Table of effective hole mass, band gap and effective electron mass for crystals that contain barium

Please find below the effective hole mass, band gap and effective electron mass of 6 crystals that contain barium, which I calculated with RPBE in VASP. The structures were not relaxed in these calculations but had been relaxed with PBEsol before. The mean atomic mass follows from the formula alone and was not calculated. The band gaps given here come from RPBE, which usually yields values smaller than measured ones.

\begin{tabular}{lrrrr}
\hline
crystal & hole mass (mₑ) & band gap (eV) & mean atomic mass (u) & electron mass (mₑ) \\
\hline
BaCa2As2 (Cmc2\_1) & 0.402 & 0.72 & 73.47 & 0.4 \\
BaInAs (P3m1) & 0.253 & 0.53 & 109.02 & 0.4 \\
Ba10P5Br4Cl (R-3m) & 1.840 & 1.27 & 94.16 & 0.5 \\
BaSrAs4O12 (P2/m) & 2.474 & 3.52 & 39.81 & 0.5 \\
BaSrP4O12 (P2/m) & 2.872 & 5.51 & 30.05 & 0.5 \\
Ba3CaNb2O9 (P6\_3/mmc) & 2.671 & 3.28 & 52.12 & 1.0 \\
\hline
\end{tabular}

There is a general tendency for the effective hole mass to be larger where the band gap is larger. This does not hold for BaSrAs4O12 and Ba3CaNb2O9. The band gap of BaSrAs4O12 is larger, at 3.52 eV against 3.28 eV, but its effective hole mass is smaller, at 2.474 mₑ against 2.671 mₑ.

Taking separately the 3 crystals that contain oxygen, I find a mean effective hole mass of 2.672 mₑ, compared with 0.832 mₑ for the other crystals. The largest effective hole mass belongs to BaSrP4O12 (2.872 mₑ), and the smallest effective hole mass to BaInAs (0.253 mₑ).